Computed heat capacity at 300 K, mean nearest-neighbour distance, estimated Vickers hardness and band gap for crystals that contain arsenic

Calculations with PBEsol in VASP 6.6.1 gave the heat capacity at 300 K, mean nearest-neighbour distance, estimated Vickers hardness and band gap listed here for 11 crystals that contain arsenic.

| crystal | structure | isobaric heat capacity at 300 K (J/(K·mol of atoms)) | mean nearest-neighbour distance (Å) | estimated Vickers hardness (GPa) | band gap (eV) |
|---|---|---|---|---|---|
| GaIn2SbAs2 | I-4m2 | 23.91 | 2.6013 | 3.9 | 0.000 |
| Ga3SbAs2 | I-4m2 | 23.59 | 2.4991 | 5.5 | 0.000 |
| Ga3AlAs4 | R3m | 23.05 | 2.4520 | 6.4 | 0.637 |
| Al2GaSbAs2 | I-4m2 | 22.80 | 2.5071 | 5.4 | 0.883 |
| Al4Sb3As | P-43m | 22.69 | 2.5670 | 4.7 | 0.732 |
| Ga2AsP | P-4m2 | 22.65 | 2.3876 | 7.2 | 1.046 |
| Ga4AsP3 | P-43m | 22.27 | 2.3715 | 7.6 | 1.153 |
| Al2InAs2N | I-4m2 | 21.87 | 2.2538 | 5.3 | 0.000 |
| Al4As3P | P-43m | 21.77 | 2.4151 | 6.2 | 1.225 |
| Ga3AsN2 | I-4m2 | 20.66 | 2.0666 | 8.5 | 0.000 |
| B4AsN3 | P-43m | 12.68 | 1.6874 | 35.7 | 0.406 |

- As a tendency, crystals with a larger mean nearest-neighbour distance showed a lower estimated Vickers hardness.
- This did not hold for Ga3AlAs4 and Al2InAs2N. Ga3AlAs4 had a larger mean nearest-neighbour distance (2.4520 Å, against 2.2538 Å for Al2InAs2N), and yet its estimated Vickers hardness was higher: 6.4 GPa against 5.3 GPa.
- For the crystals that contain nitrogen, 3 in all, the mean estimated Vickers hardness came to 16.5 GPa. The others averaged 5.9 GPa.
- For estimated Vickers hardness, the extremes were B4AsN3 at 35.7 GPa and GaIn2SbAs2 at 3.9 GPa.